# Calculated density and maximum zone-centre phonon frequency without LO shift of crystals that contain sulfur

Calculations with SevenNet-l3i5 in SevenNet 0.13.0 gave the density and maximum zone-centre phonon frequency without LO shift of 15 crystals that contain sulfur. The table shows the results.

| crystal | structure | density (g/cm³) | max. phonon at Γ, no LO shift (cm⁻¹) |
|---|---|---|---|
| Fe3Se2S | P-3m1 | 6.932 | 260.5 |
| Cu4BiAs3S4 | Pm | 5.401 | 312.4 |
| CdSn2S3 | P-3m1 | 5.239 | 246.3 |
| ZrVPb2S6 | P-3m1 | 5.118 | 365.3 |
| Ge6TeSe2S3 | P4/mmm | 5.046 | 196.1 |
| Cd6TeSe2S3 | P3m1 | 5.040 | 261.2 |
| Zn7Se5S2 | R3m | 4.799 | 300.5 |
| Zr2HfGeS8 | P-42m | 4.651 | 340.0 |
| Zn5TeS4 | I-4m2 | 4.401 | 295.2 |
| Mg4Te2SeS | P4/mmm | 4.142 | 272.1 |
| Ba2ZrVS6 | P-3m1 | 4.139 | 366.6 |
| Li2TaNbS6 | R3 | 4.099 | 435.9 |
| Li2NbBiS6 | R3 | 4.041 | 344.7 |
| YCuSO | P-6m2 | 3.914 | 373.2 |
| Nb2S5 | C2/m | 2.704 | 426.2 |

The density tends to fall as the maximum zone-centre phonon frequency without LO shift rises. When the maximum zone-centre phonon frequency without LO shift is higher, the density is mostly lower. ZrVPb2S6 and Mg4Te2SeS break the pattern. The maximum zone-centre phonon frequency without LO shift is 365.3 cm⁻¹ for ZrVPb2S6 and 272.1 cm⁻¹ for Mg4Te2SeS. The density is 5.118 g/cm³ for ZrVPb2S6 and 4.142 g/cm³ for Mg4Te2SeS, so that of ZrVPb2S6 is higher. Cu4BiAs3S4 likewise goes against the tendency when set beside Cd6TeSe2S3. Its maximum zone-centre phonon frequency without LO shift of 312.4 cm⁻¹ exceeds the 261.2 cm⁻¹ of Cd6TeSe2S3. However, the density of Cu4BiAs3S4 is higher: 5.401 g/cm³, against 5.040 g/cm³ for Cd6TeSe2S3. Among these crystals, 3 contain niobium. Their mean density is 3.615 g/cm³. For the rest it is 4.902 g/cm³. The lowest density belongs to Nb2S5 (2.704 g/cm³). The highest belongs to Fe3Se2S (6.932 g/cm³).